# The formation energy and band gap of crystals of space group P4_2/mcm from calculation

The calculations used PBEsol as implemented in Quantum ESPRESSO. They were carried out for 9 crystals of space group P4_2/mcm. The table gives the resulting formation energy and band gap. Mean atomic masses come from the formulas alone. No calculation was needed for them. Limitation: the calculations say nothing about whether the crystals can be made. Some exist only on paper.

| crystal | mean atomic mass (u) | formation energy (eV/atom) | band gap (eV) |
|---|---|---|---|
| KTaF6 | 41.75 | -3.34 | 6.44 |
| KNbF6 | 30.75 | -3.23 | 5.59 |
| KSbF6 | 34.36 | -2.58 | 4.99 |
| KBiF6 | 45.26 | -2.22 | 2.95 |
| LaAl2BiO6 | 49.78 | -2.78 | 2.85 |
| K2TiAg2Te4 | 94.69 | -0.66 | 0.78 |
| Y2O3 | 45.16 | -3.35 | 0.54 |
| BaRu2PbO6 | 64.27 | -1.43 | 0.00 |
| ZrWC | 95.69 | 0.04 | 0.00 |

The 4 crystals that contain fluorine have a mean band gap of 4.99 eV. The others have a mean of 0.83 eV. The table shows a tendency. A larger band gap usually comes with a lower mean atomic mass. An exception appears with LaAl2BiO6 and Y2O3. With 2.85 eV, LaAl2BiO6 has the larger band gap, while Y2O3 has 0.54 eV. The mean atomic mass of LaAl2BiO6, 49.78 u, is higher than the 45.16 u of Y2O3.